Below are mean nearest-neighbour distance, formation energy and density for 11 crystals of space group P4/mmm that contain silver. Every value is a calculated result. The calculations used r2SCAN and were run in VASP.

```
crystal     mean nearest-neighbour distance (Å)  formation energy (eV/atom)  density (g/cm³)
Cs2AgSbI6                                  3.20                     -1.0598             4.73
Mg3Ag2P2S                                  2.64                     -0.5626             4.43
LiLa2MgAg4                                 3.13                     -0.2210             6.53
Ta2Al5Ag                                   2.75                     -0.1137             7.73
Al5AgWMo                                   2.72                     -0.0950             7.09
Al5Ag3                                     2.86                      0.0497             5.75
In2Ag3Sn                                   3.05                      0.0622             8.90
InAg2Sn                                    3.10                      0.0912             8.84
AlAgRe2                                    2.64                      0.5267            14.14
GaAgRe2                                    2.63                      0.6735            15.27
InAgRe2                                    2.74                      0.8626            14.92
```

For GaAgRe2, the density is 15.27 g/cm³. No other crystal in the table reaches this value. At the other end, Mg3Ag2P2S has the lowest density, 4.43 g/cm³. As a rule, the formation energy is higher in crystals whose density is higher.

The tendency does not hold for every pair. For Ta2Al5Ag, the density is higher than for Al5Ag3 (7.73 g/cm³ and 5.75 g/cm³), but the formation energy is lower (-0.1137 eV/atom and 0.0497 eV/atom). Going down the group in the series AlAgRe2 14.14 g/cm³, GaAgRe2 15.27 g/cm³, InAgRe2 14.92 g/cm³, the density goes up at some steps and down at others.